The table below lists the calculated magnetocrystalline anisotropy per volume, orbital moment of the most magnetic element, net spin moment per atom and formation energy of 7 crystals that contain nickel, obtained with r2SCAN in the unnamed plane-wave code.

| crystal | structure | magnetic anisotropy per volume, positive for an easy axis (MJ/m³) | orbital moment of the most magnetic element (μB) | net moment per atom (μB) | formation energy (eV/atom) |
|---|---|---|---|---|---|
| Mn4Co3Ni | P4/mmm | 0.1 | 0.007 | 2.137 | -0.2024 |
| CaCoNiSn2 | I-4m2 | -0.3 | 0.071 | 0.267 | -0.2585 |
| MnInNiRh | Pmmm | -1.0 | 0.008 | 1.206 | -0.3468 |
| MnZnNiRh | Pmmm | -0.8 | 0.008 | 1.139 | -0.3618 |
| CaCoNiGe2 | I-4m2 | -0.5 | 0.047 | 0.221 | -0.4933 |
| MnGaNiRh | Pmmm | -1.4 | 0.008 | 1.188 | -0.5079 |
| MnAlNiRh | Pmmm | -1.4 | 0.009 | 1.204 | -0.6616 |

Looking down the table, the crystals with a higher formation energy mostly show a higher magnetocrystalline anisotropy per volume as well. Not every crystal follows this pattern. Compare MnInNiRh and CaCoNiGe2, whose formation energy values are -0.3468 eV/atom and -0.4933 eV/atom, respectively. Although the formation energy of MnInNiRh is higher, its magnetocrystalline anisotropy per volume (-1.0 MJ/m³) is lower than that of CaCoNiGe2 (-0.5 MJ/m³). Splitting the table helps here: the 4 crystals that contain rhodium average -1.1 MJ/m³ in magnetocrystalline anisotropy per volume, the remaining ones -0.2 MJ/m³.